Using MACE 0.3.16 at the MACE-MPA-0 level, the change in volume per atom and distance to the site's neighbours were worked out for 10 point defects in crystals that contain molybdenum, as the table shows.

| crystal | crystal structure | defect | change in volume (%) | mean distance to neighbours (Å) |
|---|---|---|---|---|
| HfMoAs4 | Cm | Sb-doped, cell of 36 atoms | 0.95 | 2.9346 |
| Ti2Mo5 | Fmmm | 20% Ta | 2.69 | 2.8189 |
| TiTa3Mo4 | Cmm2 | 6.25% Hf | 1.07 | 2.9938 |
| TaNbMo2P4 | Amm2 | Hf-doped, cell of 24 atoms | 1.36 | 2.5431 |
| W3Mo | Cmmm | 16.7% Zr | 4.09 | 2.8569 |
| Mo3Si | Pm-3n | Ge-doped, cell of 32 atoms | 0.33 | 2.7773 |
| MoN | P6_3/mmc | 25% Zn | 0.52 | 2.2249 |
| WMo2 | CdI2 type | 11.1% Nb, +1.2% biaxial strain in the (0001) plane | 0.37 | 2.7658 |
| WMoO6 | P4mm | 16.7% P, +1.5% biaxial strain in the (001) plane | 19.58 | 2.3596 |
| MoP2 | Cmc2_1 | 25% Ag | 5.66 | 2.6358 |

Across these crystals, the change in volume per atom and the distance to the site's neighbours appeared to vary independently. At one end of the range was WMoO6 with 16.7% P, with a change in volume per atom of 19.58 %. At the other was Ge-doped Mo3Si, with 0.33 %. The mean change in volume per atom was 8.01 % for the 3 crystals that contain tungsten and 1.80 % for the remainder.